Densities of crystals that contain boron

What follows are calculated densities for 13 crystals that contain boron. I did the calculations in the unnamed code at the PBE level. I added the mean atomic mass for comparison, but it comes straight from the formula rather than from the calculations.

\begin{tabular}{lrr}
\hline
crystal & mean atomic mass (u) & density (g/cm³) \\
\hline
B3F2 (P4/mbm) & 14.09 & 2.3 \\
BeB2P3 (C2) & 20.59 & 2.4 \\
Al3BP4 (I-42m) & 26.96 & 2.5 \\
MgB5 (R3m) & 13.06 & 2.7 \\
Cs2B (antifluorite) & 92.21 & 3.2 \\
HfB4 (P6/mmm) & 44.35 & 4.2 \\
ZrB3Se2 (R-3m) & 46.93 & 4.4 \\
Zn3BH3 (P-6m2) & 30.00 & 4.5 \\
B2As3 (Cmc2\_1) & 49.28 & 5.2 \\
Ga2B3As5 (I-4m2) & 54.65 & 5.2 \\
Ti2InB2 (P-6m2) & 46.43 & 5.9 \\
WB3 (Cu3Au type) & 54.07 & 10.3 \\
Hf3B2 (Pm-3m) & 111.42 & 10.6 \\
\hline
\end{tabular}

There is a loose tendency for crystals with a higher mean atomic mass to have a higher density too. I'd point out Cs2B and Ti2InB2 as a counterexample. Cs2B has a mean atomic mass of 92.21 u and Ti2InB2 one of 46.43 u, while their densities are 3.2 g/cm³ and 5.9 g/cm³, so the density of Cs2B is lower. Cs2B is less dense than Ti2InB2 even though its atoms are heavier, because they take up more room: 47.76 Å³ per atom against 13.06 Å³. I find almost equal mean atomic masses for Ga2B3As5 and WB3, 54.65 u and 54.07 u, yet the density is 5.2 g/cm³ for one and 10.3 g/cm³ for the other. I get the highest density for Hf3B2 (10.6 g/cm³) and the lowest density for B3F2 (2.3 g/cm³).